Data on band gap, Debye temperature and volume per atom for crystals of three elements

This table contains calculated band gap, Debye temperature and volume per atom for 15 crystals of three elements. Method: PBEsol. Program: VASP.

```
crystal,structure,band gap (eV),elastic Debye temperature (K),volume per atom (Å³)
GaInAs2,P3m1,0.00,269.0,25.4
ScZr3N4,Pm-3m,0.00,726.9,11.6
Sc3HfN4,Pm-3m,0.00,760.9,11.2
Sc3AlPb,Pm-3m,0.00,284.9,25.9
CdSe3C,R-3c,0.23,196.4,22.9
Al4GaSb5,R3m,0.61,275.1,29.2
Zr3Si3N8,R-3m,0.96,606.2,10.8
SiSn3O8,R-3,1.28,626.8,10.1
CsNbO3,cubic perovskite,1.31,582.8,13.8
ZrIrSb,half-Heusler,1.43,319.1,20.8
KLiO,I4/mmm,1.58,294.2,19.5
Mg3CdO4,Amm2,1.71,394.2,13.5
In3BiO6,R3,1.74,360.4,13.6
KZnF3,cubic perovskite,3.62,423.5,13.4
Rb3KBr4,Pm-3m,4.22,144.8,39.0
```

Crystals with a higher Debye temperature tend to have a smaller volume per atom. An exception is ScZr3N4: its Debye temperature is higher than that of Zr3Si3N8 (726.9 K against 606.2 K), but its volume per atom is larger (11.6 Å³ against 10.8 Å³). A further exception is Sc3HfN4: its Debye temperature is higher than that of SiSn3O8 (760.9 K against 626.8 K), yet its volume per atom is larger (11.2 Å³ against 10.1 Å³). The highest Debye temperature in the table belongs to Sc3HfN4 (760.9 K), the lowest Debye temperature to Rb3KBr4 (144.8 K).

With PBEsol, calculated band gaps tend to be smaller than the measured values.